**Ionisation energy and electron affinity of films that contain copper**

Using PBE in Quantum ESPRESSO 7.5, we calculated the ionisation energy and electron affinity of 11 films that contain copper, and the results are listed below.

```
crystal	crystal structure	film	ionisation energy (eV)	electron affinity (eV)
CuBiSeO(100)	P4/nmm	7.9 Å	4.249	3.8
ScInCu2O4(11-20)	P-3m1	5.0 Å	4.386	3.9
Cu2HgI4(101)	I-42m	11.1 Å	5.282	4.4
Li2CuO2(010)	Immm	3.7 Å	3.074	2.8
InCu3O2(100)	P2	4.6 Å	4.347	3.5
CuTe2Br(010)	P2_1/c	12.0 Å	5.453	5.2
AlInCu2Se4(11-20)	P-3m1	9.9 Å	5.476	4.9
AlCuS2(110)	I-42d	7.5 Å	5.518	3.7
AlCuSe2(110)	I-42d	8.0 Å	5.321	3.9
LaCuSeO(100)	P4/nmm	8.1 Å	3.619	2.2
Na2InCuP2(001)	P-4m2	14.2 Å	2.215	2.1
```

At the top end of the electron affinity range sits CuTe2Br(010) with 5.2 eV, and at the bottom end sits Na2InCuP2(001) with 2.1 eV. In most cases, the crystals with a larger electron affinity also show a higher ionisation energy. Exceptions exist. For Cu2HgI4(101), the electron affinity is 4.4 eV and the ionisation energy 5.282 eV, for AlCuS2(110) they are 3.7 eV and 5.518 eV, so the electron affinity of Cu2HgI4(101) is larger while its ionisation energy is lower.